Values of band gaps for 10 crystals of 5 elements. They were calculated in PySCF 2.15.1 with PW91. Relaxation of the structures was done earlier, with PBEsol. The column for mean atomic mass is not computed. It is taken from the chemical formula.

| crystal | structure | band gap (eV) | mean atomic mass (u) |
|---|---|---|---|
| BaSrZrSnO6 | F-43m | 4.2 | 53.1 |
| BaSrTiSnO6 | Pmm2 | 2.7 | 48.8 |
| BaSrHfTiO6 | Pmm2 | 2.5 | 54.7 |
| BaSrZrTiO6 | Pmm2 | 2.4 | 46.0 |
| Cs2Ag4IBrCl4 | Pm | 2.2 | 87.2 |
| K2Ag4IBrCl4 | Pm | 2.0 | 71.5 |
| Cs2CdSnBr5Cl | Amm2 | 0.6 | 93.2 |
| AlGaIn2SbAs3 | Pmm2 | 0.2 | 84.1 |
| KLaTiRuO6 | P4mm | 0.0 | 42.3 |
| HfTiV2C2N2 | P4/mmm | 0.0 | 47.5 |

No clear trend connects mean atomic mass with band gap for these crystals. The 4 crystals that contain barium have a mean band gap of 3.0 eV. The others have a mean band gap of 0.8 eV.